# Calculated elastic constant C44, density and elastic constant C11 for crystals that contain copper

Calculated with r2SCAN in VASP: elastic constant C44, density and elastic constant C11 of 6 crystals that contain copper.

| crystal | structure | C44 (GPa) | density (g/cm³) | C11 (GPa) |
|---|---|---|---|---|
| CuPtSb | half-Heusler | 15.8 | 11.17 | 138 |
| TlCuTe2 | P-4m2 | 23.7 | 6.89 | 69 |
| CdCuAgSiSe4 | I-4 | 26.7 | 5.44 | 81 |
| CuInS2 | P-4m2 | 37.2 | 4.75 | 126 |
| TaAlCuPt | F-43m | 71.2 | 12.93 | 223 |
| AlCu2Ru | Heusler | 111.3 | 8.36 | 184 |

12.93 g/cm³ for TaAlCuPt is the highest density listed. The lowest is 4.75 g/cm³, for CuInS2. The table shows a tendency: a higher density goes mostly with a higher elastic constant C11. Against the trend, TlCuTe2 has a higher density than CuInS2, 6.89 g/cm³ against 4.75 g/cm³, and an elastic constant C11 that is lower, 69 GPa against 126 GPa.